The table contains 8 crystals that contain lithium together with their refractive index, static permittivity, birefringence and volume per atom, which were calculated with PBEsol in Quantum ESPRESSO.

| crystal | structure | long-wavelength refractive index | static relative permittivity | birefringence, extraordinary less ordinary index | volume per atom (Å³) |
|---|---|---|---|---|---|
| Li8PtO6 | R-3 | 2.0 | 10.45 | 0.047 | 8.4 |
| LiTaO3 | R3c | 2.3 | 40.38 | 0.033 | 10.5 |
| Li8SnO6 | R-3 | 1.8 | 11.38 | 0.024 | 8.7 |
| LiCl | wurtzite | 1.6 | 4.60 | 0.009 | 20.1 |
| NaLi3I4 | Pm-3m | 2.0 | 18.25 | 0.000 | 27.7 |
| Li4BrCl3 | Pm-3m | 1.8 | 15.04 | 0.000 | 17.2 |
| LiIO3 | P6_3 | 2.0 | 8.96 | -0.132 | 12.7 |
| LiTaCu2Se4 | P-42m | 2.4 | 6.39 | -0.432 | 23.9 |

Crystals with a larger volume per atom tended to have a lower birefringence. An exception to this was LiCl: its volume per atom (20.1 Å³) was larger than that of LiIO3 (12.7 Å³), but its birefringence (0.009) was higher than that of LiIO3 (-0.132).